Calculations with MACE at the MACE-MPA-0+D3(BJ) level supply the mean nearest-neighbour distance and density of the 20 crystals that contain molybdenum assembled in the table. The mean atomic mass requires no calculation, since it is fixed by the formula of each crystal.

```
crystal     structure  mean nearest-neighbour distance (Å)  mean atomic mass (u)  density (g/cm³)
BaMoP2O8         C2/m                               1.6851                    35            4.062
W3MoS8           Pmm2                               2.4064                    75            6.968
MoS2         P6_3/mmc                               2.4087                    53            4.990
WMoS4             R3m                               2.4096                    68            6.422
Mo2SeS3          C2/m                               2.4262                    61            5.546
Mo2SeS3          Pmm2                               2.4282                    61            5.552
W2MoSe2S4          Cm                               2.4337                    83            7.489
Cr2MoSi6         C222                               2.4364                    41            5.568
WMoSe3S            Cm                               2.4733                    91            7.714
W2Mo2Se5S3       P3m1                               2.4735                    88            7.453
WMoSe2S2        P-6m2                               2.4750                    84            7.219
Mo2Se3S         P-6m2                               2.4923                    77            6.513
Mo4Te3SeS4       P3m1                               2.5261                    81            6.685
Mo2TeSe2S          Cm                               2.5274                    85            6.830
Mo3Te2Se3S         Cm                               2.5290                    90            6.961
MoSe2        P6_3/mmc                               2.5337                    85            6.899
MoSe2          P2_1/m                               2.5395                    85            6.948
W2Mo2TeSe7         Pm                               2.5444                   103            8.181
W3MoTe4Se4         Cm                               2.5953                   123            9.027
WMoTe4             Cm                               2.7110                   132            8.789
```

- On the whole, the mean atomic mass and the mean nearest-neighbour distance rise together: where the mean atomic mass is higher, the mean nearest-neighbour distance is usually larger too.
- One departure from the trend concerns W3MoS8 and Cr2MoSi6. Although the mean atomic mass of W3MoS8 is higher, at 75 u compared with 41 u, its mean nearest-neighbour distance is smaller, 2.4064 Å against 2.4364 Å.
- The comparison of WMoSe3S with Mo4Te3SeS4 also breaks the pattern: with 91 u against 81 u, WMoSe3S has the higher mean atomic mass of the two, while its mean nearest-neighbour distance (2.4733 Å) is smaller than that of Mo4Te3SeS4 (2.5261 Å).